### Crystals that contain tin: calculated transverse speed of sound, elastic constant C11 and bulk modulus

In this example we computed the transverse speed of sound, elastic constant C11 and bulk modulus of 15 crystals that contain tin. Every calculation used PET-MAD-S 1.6 and was run in UPET.

| crystal | transverse speed of sound (km/s) | C11 (GPa) | bulk modulus (GPa) |
|---|---|---|---|
| Sn3N4 (P6_3/m) | 2.37 | 151 | 115.92 |
| CaLaSn (P6_3/mmc) | 2.30 | 84 | 45.38 |
| GeSn6C5 (R3) | 3.15 | 209 | 109.24 |
| Ba3TiSn2O9 (P-3m1) | 3.97 | 304 | 159.76 |
| CuAuPdSn2 (P3m1) | 1.34 | 123 | 94.51 |
| CuAgSn (I4/mmm) | 1.28 | 105 | 78.30 |
| Si6SnPb (R3m) | 2.96 | 126 | 69.24 |
| SnH2 (fluorite) | 1.47 | 65 | 52.24 |
| Li2MgSn (P6_3/mmc) | 2.75 | 90 | 31.79 |
| ZnCdSn2As4 (I-4) | 2.21 | 78 | 55.69 |
| LiAlSn (half-Heusler) | 3.17 | 89 | 50.18 |
| Pt3Sn (Cu3Au type) | 1.64 | 218 | 177.34 |
| ZnSnSeS (P4/mmm) | 2.28 | 111 | 63.74 |
| InAg2Sn (P-6m2) | 1.01 | 70 | 60.52 |
| Cs2GeSnI6 (P4/mmm) | 1.45 | 38 | 16.76 |

The highest bulk modulus in the table belonged to Pt3Sn, with 177.34 GPa, and the lowest to Cs2GeSnI6, with 16.76 GPa. Next we compared the elastic constant C11 with the bulk modulus. Crystals with a higher elastic constant C11 mostly had a higher bulk modulus as well, though not in every case. The trend breaks for Li2MgSn and InAg2Sn. Although the elastic constant C11 of Li2MgSn is higher (90 GPa, compared with 70 GPa for InAg2Sn), the bulk modulus of Li2MgSn is lower (31.79 GPa, compared with 60.52 GPa).